### A table of minimum direct gaps for crystals that contain oxygen

This table summarizes minimum direct gaps of 7 crystals that contain oxygen, as computed at the PBE level with SIESTA. Before the present calculations, each structure was relaxed with rev-vdW-DF2. Unlike the other columns, the mean atomic mass comes from the formula alone.

```
crystal,structure,mean atomic mass (u),minimum direct gap (eV)
MoO3,Pnma,36,2.6
MgGeO2,P4mm,32,2.1
ZnGe2SnO4,I4mm,49,1.4
ZnSnPb2O4,I4mm,83,1.3
WMoO4,P-3m1,57,1.3
GePb7O8,Cm,103,1.1
ZnPbO2,P4/nmm,76,1.1
```

- The 3 crystals that contain lead have a mean minimum direct gap of 1.2 eV, the others 1.9 eV.
- The data show a tendency for minimum direct gap to be smaller where mean atomic mass is higher.
- This does not hold for MoO3 and MgGeO2: MoO3 has the higher mean atomic mass (36 u against 32 u), but its minimum direct gap is larger (2.6 eV against 2.1 eV).